For 11 crystals that contain lanthanum, we calculated the maximum atomic spin moments with HSE06, using the unnamed plane-wave code, and gathered the results in the table. The atomic positions and cell shapes come from an earlier relaxation with PBE. One property here is not a result of the calculations at all: the mean atomic mass follows from the formula alone.

```
crystal	structure	mean atomic mass (u)	max. spin moment of an atom (μB)
La2ZrCoO6	Fm-3m	52	2.660
BaLaRu2O6	Fm-3m	57	0.890
La4NiPdO8	C2/m	61	1.665
BaLaCo2O6	P4/mmm	49	2.880
La4CoPdO8	C2/m	61	2.522
LaMn2Ir2As12	C2/m	90	1.486
La2HfCoO6	Fm-3m	61	2.655
La2ScFeO6	P-6m2	47	3.826
La2TiCoO6	Fm-3m	48	2.644
LaGdV2O6	P4/mmm	49	7.014
LaYFe2O6	P4/mmm	44	3.980
```

No crystal in the table exceeds the maximum atomic spin moment of LaGdV2O6, at 7.014 μB, and none falls below that of BaLaRu2O6, at 0.890 μB. Crystals with a larger maximum atomic spin moment tend to have a lower mean atomic mass, though not in every case.

The trend does not hold for La2ZrCoO6 and La2TiCoO6. With 2.660 μB against 2.644 μB, La2ZrCoO6 is the one whose maximum atomic spin moment is larger, but its mean atomic mass is higher (52 u against 48 u). In La2TiCoO6 2.644 μB, La2ZrCoO6 2.660 μB, La2HfCoO6 2.655 μB, only one element changes as it moves down its group, and the maximum atomic spin moment does not follow a single trend.